Using MACE with MACE-MPA-0+D3(BJ), we computed the surface energy and mean nearest-neighbour distance of 19 films with (001) faces, and the table reports the results.

| crystal | crystal structure | film | surface energy (J/m²) | mean nearest-neighbour distance (Å) |
|---|---|---|---|---|
| K2MnF4(001) | I4/mmm | 19.7 Å | 0.3 | 2.288 |
| GaBiO3(001) | C2/m | 13.8 Å | 0.7 | 2.041 |
| CaMgO4(001) | P2_1/c | 7.8 Å | 0.9 | 1.738 |
| ZrSiO4(001) | I4_1/a | 10.5 Å | 1.2 | 1.742 |
| Ga2O3(001) | C2/m | 11.4 Å | 1.2 | 1.861 |
| YN(001) | rock salt | 4.9 Å | 1.3 | 2.244 |
| TiO2(001) | I4_1/amd | 4.8 Å | 1.3 | 1.929 |
| MgSiO3(001) | C2/c | 4.9 Å | 1.3 | 1.700 |
| HfTiO4(001) | P2/c | 10.3 Å | 1.3 | 1.957 |
| ScAlO3(001) | C2/m | 19.2 Å | 1.3 | 1.919 |
| LaLuO3(001) | Pnma | 11.6 Å | 1.5 | 2.201 |
| Al2Ga2SiO8(001) | C2/m | 7.5 Å | 1.6 | 1.804 |
| SiGeN2O(001) | P2_1 | 9.6 Å | 1.6 | 1.705 |
| GeSnO4(001) | P2_1/c | 7.7 Å | 1.6 | 1.891 |
| Al2O3(001) | C2/m | 10.9 Å | 1.7 | 1.772 |
| AlN(001) | rock salt | 22.2 Å | 1.9 | 1.998 |
| YTaO4(001) | P2_1 | 15.9 Å | 2.1 | 2.036 |
| TaAs2(001) | C2/m | 20.2 Å | 2.3 | 2.589 |
| SiO2(001) | rutile | 4.0 Å | 3.2 | 1.667 |

Within this table, the mean nearest-neighbour distance and the surface energy show no clear relation. Although the mean nearest-neighbour distance of GaBiO3(001) (2.041 Å) is close to that of YTaO4(001) (2.036 Å), their surface energies differ clearly, at 0.7 J/m² and 2.1 J/m². Of all entries, SiO2(001) shows the highest surface energy and K2MnF4(001) the lowest, at 3.2 J/m² and 0.3 J/m² respectively.